**Table of band gap and effective electron mass, crystals that contain sulfur**

For 10 crystals that contain sulfur, the band gap and effective electron mass were calculated with r2SCAN using VASP 6.6.1. The results are collected in the following table. The column for mean atomic mass requires no calculation of the kind described above. It is determined by the formula.

```
crystal        structure  band gap (eV)  electron mass (mₑ)  mean atomic mass (u)
Cd12TeSe2S9         P31m           0.94                 0.1                 80.13
AlAgTeS             Pmm2           0.32                 0.2                 73.63
GaInS3                Cc           1.82                 0.3                 56.14
SnSeS         I2_12_12_1           2.01                 0.3                 76.58
Ge2Bi2S5              Cm           0.73                 0.3                 80.39
BeS          zinc blende           3.60                 0.4                 20.54
Ge2SnS2O4             P1           2.23                 0.4                 43.57
Pb4Te2SeS             Pm           0.39                 0.4                149.38
ZrS2                Pnma           0.72                 0.8                 51.78
Li8SeS3O16            P1           5.58                 1.6                 17.38
```

The band gap and the mean atomic mass tend to move in opposite directions: where the band gap is larger, the mean atomic mass is mostly lower. The tendency does not hold for SnSeS and ZrS2. Although the band gap of SnSeS is larger (2.01 eV, compared with 0.72 eV), its mean atomic mass of 76.58 u is higher than the 51.78 u of ZrS2. Likewise, Ge2Bi2S5 does not follow the tendency when set beside AlAgTeS. Its band gap is larger (0.73 eV against 0.32 eV for AlAgTeS), and yet its mean atomic mass (80.39 u) is higher than that of AlAgTeS (73.63 u). The 3 crystals that contain tellurium have a mean band gap of 0.55 eV, the remaining ones a mean of 2.38 eV.